# Table of net spin moment per atom, Fermi velocity and density for crystals of space group Pmm2

The values of net spin moment per atom, Fermi velocity and density in this table are calculated, not measured. They come from PBE runs in GPAW 26.7.0 for 8 crystals of space group Pmm2.

| crystal | net moment per atom (μB) | mean Fermi velocity (×10⁵ m/s) | density (g/cm³) |
|---|---|---|---|
| NiCu2Pt | 0.1 | 2.72 | 12.385 |
| KTiSO | 0.2 | 1.79 | 2.509 |
| Co2NiAg | 1.0 | 2.36 | 9.279 |
| ZrCrS2 | 0.5 | 2.49 | 5.384 |
| ScHf2V | 0.2 | 2.26 | 9.068 |
| KTiSeO | 0.2 | 1.69 | 3.114 |
| KTiTeO | 0.3 | 1.87 | 3.486 |
| FeCoCuAu | 1.2 | 4.18 | 11.593 |

FeCoCuAu has the highest Fermi velocity in the table, at 4.18 ×10⁵ m/s. KTiSeO has the lowest, at 1.69 ×10⁵ m/s. A higher density usually goes with a higher Fermi velocity here. This is a tendency, not a strict rule. NiCu2Pt has a higher density than FeCoCuAu, at 12.385 g/cm³ against 11.593 g/cm³. Yet its Fermi velocity is lower, at 2.72 ×10⁵ m/s against 4.18 ×10⁵ m/s.